Crystals of space group P2_1: calculated density and mean nearest-neighbour distance

For 20 crystals of space group P2_1, the density and mean nearest-neighbour distance were computed with PET-MAD-S 1.6. The program used was UPET. The table summarises the results. The mean atomic mass given in the table is not a result of the calculations. It follows directly from the chemical formula.

```
crystal	mean atomic mass (u)	density (g/cm³)	mean nearest-neighbour distance (Å)
Ru2SiC	60.56	8.41	2.09
ScTaO4	48.32	7.37	2.01
AlCo2Bi	88.46	9.98	2.47
Ge5Sn	80.31	5.92	2.52
Co2SbAsS2	63.11	6.74	2.34
Cd3Se3O10	45.88	5.32	1.79
AlPO4	20.33	2.19	1.56
InCo2Sb	88.61	9.61	2.52
SiO2	20.03	2.24	1.61
YAlGaN3	37.94	4.92	1.96
Ru2PS2Br	62.86	6.36	2.28
GeCN2O	25.73	4.49	1.51
Zr2Se3S	75.24	5.40	2.63
AlGaO3	28.94	3.49	1.74
W2Mo2BP	100.23	11.86	2.26
GaRu2P	75.71	9.08	2.32
Na5InSe2S2	45.18	3.03	2.67
Al2GaInSbAs3	73.13	4.73	2.51
AlGaIn2N4	47.80	6.09	1.96
Co2SiGe	54.65	8.11	2.31
```

- Of the crystals in the table, W2Mo2BP has the highest density, 11.86 g/cm³, and AlPO4 has the lowest, 2.19 g/cm³.
- The table suggests a connection between density and mean atomic mass. Crystals with a higher density usually show a higher mean atomic mass as well.
- Not every crystal fits this picture. For Ru2SiC the density is 8.41 g/cm³, which is higher than the 5.92 g/cm³ of Ge5Sn, but for Ge5Sn the mean atomic mass is 80.31 u, and that of Ru2SiC, 60.56 u, is lower.
- At first sight one might expect Ge5Sn, with its heavier atoms, to be the denser crystal. It is not, because each atom occupies more space: 22.52 Å³ for Ge5Sn against 11.95 Å³ for Ru2SiC. Since density is mean atomic mass over volume per atom, this difference in volume decides the comparison.